Calculated quantities: interlayer binding energy, mean nearest-neighbour distance and layer spacing. Set: 13 sheets that contain sulfur. Method: PET-OMat-S+D3(BJ). Program: UPET.

| crystal | form | binding energy of the two layers (J/m²) | mean nearest-neighbour distance (Å) | layer spacing (Å) |
|---|---|---|---|---|
| Bi2Se2S | turned 180°, Se over Bi | 0.32 | 2.874 | 9.5475 |
| WS2 | parallel, S over S | 0.38 | 2.409 | 6.6044 |
| InS | parallel, S over S | 0.17 | 2.536 | 8.7786 |
| MoTeS | parallel, Te over S | 0.39 | 2.514 | 7.0054 |
| ZrS2 | turned 180°, S over a deeper S | 0.37 | 2.559 | 5.7838 |
| GeSeS | turned 180°, S over Se | 0.21 | 2.478 | 6.5399 |
| GaInSeS | parallel, Se over In | 0.29 | 2.511 | 8.0256 |
| PtS2 | parallel, S over S | 0.26 | 2.388 | 5.9271 |
| HfSeS | turned 180°, Se over Hf | 0.36 | 2.583 | 6.0198 |
| ScGaS3 | turned 180°, S over a deeper S | 0.45 | 2.343 | 8.9329 |
| MoS2 | parallel, S over a hollow | 0.47 | 2.398 | 6.1052 |
| SiS2 | parallel, S over S | 0.22 | 2.302 | 6.4160 |
| WSeS | turned 180°, Se over S | 0.40 | 2.454 | 6.7769 |

Of all entries, Bi2Se2S has the largest layer spacing, 9.5475 Å, and ZrS2 the smallest, 5.7838 Å. From these data, no systematic connection between layer spacing and mean nearest-neighbour distance can be stated.